### Table of maximum zone-centre phonon frequency without LO shift and bulk modulus for crystals of space group Cm

Calculated maximum zone-centre phonon frequency without LO shift and bulk modulus are given here for 15 crystals of space group Cm. The method is GFN1-xTB, and the program is tblite.

```
crystal	max. phonon at Γ, no LO shift (cm⁻¹)	bulk modulus (GPa)
AlGa2As2P	385.3	60.22
ScIn5N6	608.7	75.58
SiGe4Sn5	347.1	65.01
Al5As3P2	407.0	68.19
Ga4SbAs5	243.5	62.65
AlGa2As3	336.5	58.40
Al3Ga4As7	339.7	60.72
In7As2P3N2	416.2	55.87
B4SbAsP2	763.7	149.20
Si5Ge4PbC2	712.9	89.01
HfTi5C3N3	651.2	229.02
SiGe2Sn3	363.9	66.15
Ga4SbAsP2	314.8	62.25
YGa4InN6	590.7	92.55
Al5As2P3	403.0	69.10
```

The bulk modulus and the maximum zone-centre phonon frequency without LO shift tend to rise together in this table. The tendency fails for SiGe4Sn5 and In7As2P3N2. The bulk modulus is 65.01 GPa for SiGe4Sn5 and 55.87 GPa for In7As2P3N2. The maximum zone-centre phonon frequency without LO shift is 347.1 cm⁻¹ for SiGe4Sn5 and 416.2 cm⁻¹ for In7As2P3N2, so that of SiGe4Sn5 is lower. The tendency also fails for Ga4SbAs5 and AlGa2As2P. Ga4SbAs5 has the higher bulk modulus, with 62.65 GPa compared with 60.22 GPa. Its maximum zone-centre phonon frequency without LO shift of 243.5 cm⁻¹ is nonetheless lower than the value of 385.3 cm⁻¹ for AlGa2As2P. Of the crystals in the table, B4SbAsP2 has the highest maximum zone-centre phonon frequency without LO shift, at 763.7 cm⁻¹. The lowest maximum zone-centre phonon frequency without LO shift belongs to Ga4SbAs5, at 243.5 cm⁻¹.